Below are 12 oxygen vacancies. Their gap between filled and empty levels, maximum shift of a host atom, defect formation energy and outward shift of the neighbours were computed at the PBEsol level with VASP 6.6.1.

\begin{tabular}{lrrrrrr}
\hline
crystal & crystal structure & defect & gap between filled and empty levels (eV) & max. shift of a host atom (Å) & defect formation energy (eV) & mean outward shift of neighbours (Å) \\
\hline
Y2TaNbO8 & C2 & O vacancy (site 3 of 4), cell of 23 atoms & 0.8 & 0.24 & 6.444 & -0.1 \\
Ga2CdO4 & spinel & O vacancy, cell of 27 atoms & 0.7 & 0.56 & 3.896 & -0.1 \\
Zn2Al3GaO8 & R-3m & O vacancy (next to 2 Al, 1 Ga and 1 Zn), cell of 27 atoms & 2.3 & 0.37 & 5.510 & -0.1 \\
Al3InO6 & Cm & O vacancy (next to 3 Al), cell of 29 atoms & 2.5 & 0.15 & 6.664 & -0.1 \\
ZrSn3O8 & Immm & O vacancy (site 1 of 3), cell of 23 atoms & 0.5 & 0.17 & 4.436 & -0.1 \\
Na2AlGaO4 & C2/m & O vacancy (next to 2 Al and 1 Ga), cell of 31 atoms & 2.6 & 0.33 & 6.027 & 0.0 \\
Ta3SbO10 & Pm & O vacancy (site 8 of 10), cell of 27 atoms & 2.3 & 0.62 & 1.956 & 0.0 \\
LaAlO3 & Imma & O vacancy (site 2 of 2), cell of 39 atoms & 1.4 & 0.05 & 6.361 & 0.0 \\
ZrO2 & C2/m & O vacancy (site 4 of 4), cell of 35 atoms & 1.6 & 0.09 & 6.430 & 0.0 \\
BaTaSbO6 & P312 & O vacancy, cell of 26 atoms & 2.3 & 0.54 & 3.485 & 0.1 \\
AlGaIn2O6 & R3 & O vacancy (next to 1 Al and 1 Ga), cell of 39 atoms & 1.3 & 0.25 & 4.971 & 0.1 \\
WMoO6 & P4mm & O vacancy (next to 1 Mo), −1.6\% biaxial strain in the (001) plane, cell of 31 atoms & 0.0 & 0.52 & 2.906 & 0.5 \\
\hline
\end{tabular}

Of all the crystals, the O vacancy in Al3InO6 has the highest defect formation energy, with 6.664 eV. At the other end stands the O vacancy in Ta3SbO10, with 1.956 eV. Compare any two crystals in the table. In most cases, the one with the larger maximum shift of a host atom has the lower defect formation energy. An example against the trend is the O vacancy in Na2AlGaO4 compared with the O vacancy in ZrSn3O8. With 0.33 Å against 0.17 Å, the O vacancy in Na2AlGaO4 has the larger maximum shift of a host atom. Its defect formation energy, however, is higher: 6.027 eV against 4.436 eV. Likewise, the O vacancy in Y2TaNbO8 does not follow the tendency when set beside the O vacancy in LaAlO3. Its maximum shift of a host atom of 0.24 Å is larger than the 0.05 Å of the O vacancy in LaAlO3. Its defect formation energy of 6.444 eV is nevertheless higher than the 6.361 eV of the O vacancy in LaAlO3. Of the crystals in the table, 5 contain aluminium. Their average defect formation energy is 5.907 eV. For the remaining crystals the average is 4.222 eV. We consider neutral defects only. Each energy assumes that atoms are exchanged with the pure elements.